For 9 crystals of space group P-4m2, we calculated the mean nearest-neighbour distance and maximum zone-centre phonon frequency without LO shift with rSCAN, using VASP 6.6.1. The results are collected in the table.

```json
[
  {"crystal": "SiSnC2", "mean nearest-neighbour distance (Å)": 1.98, "max. phonon at Γ, no LO shift (cm⁻¹)": 723},
  {"crystal": "GaBP2", "mean nearest-neighbour distance (Å)": 2.11, "max. phonon at Γ, no LO shift (cm⁻¹)": 684},
  {"crystal": "InBP2", "mean nearest-neighbour distance (Å)": 2.18, "max. phonon at Γ, no LO shift (cm⁻¹)": 646},
  {"crystal": "GaInN2", "mean nearest-neighbour distance (Å)": 2.02, "max. phonon at Γ, no LO shift (cm⁻¹)": 633},
  {"crystal": "Mg3HgS4", "mean nearest-neighbour distance (Å)": 2.46, "max. phonon at Γ, no LO shift (cm⁻¹)": 394},
  {"crystal": "Al2SbAs", "mean nearest-neighbour distance (Å)": 2.54, "max. phonon at Γ, no LO shift (cm⁻¹)": 365},
  {"crystal": "In2AsP", "mean nearest-neighbour distance (Å)": 2.59, "max. phonon at Γ, no LO shift (cm⁻¹)": 294},
  {"crystal": "GaInAs2", "mean nearest-neighbour distance (Å)": 2.52, "max. phonon at Γ, no LO shift (cm⁻¹)": 248},
  {"crystal": "GaInSb2", "mean nearest-neighbour distance (Å)": 2.72, "max. phonon at Γ, no LO shift (cm⁻¹)": 215}
]
```

As a tendency, a crystal with a larger mean nearest-neighbour distance has a lower maximum zone-centre phonon frequency without LO shift. GaBP2 and GaInN2 go against this tendency. The mean nearest-neighbour distance is 2.11 Å for GaBP2 and 2.02 Å for GaInN2, so it is larger for GaBP2, but the maximum zone-centre phonon frequency without LO shift of GaBP2 is higher: 684 cm⁻¹ compared with 633 cm⁻¹. The mean nearest-neighbour distance ranges from 1.98 Å for SiSnC2 to 2.72 Å for GaInSb2.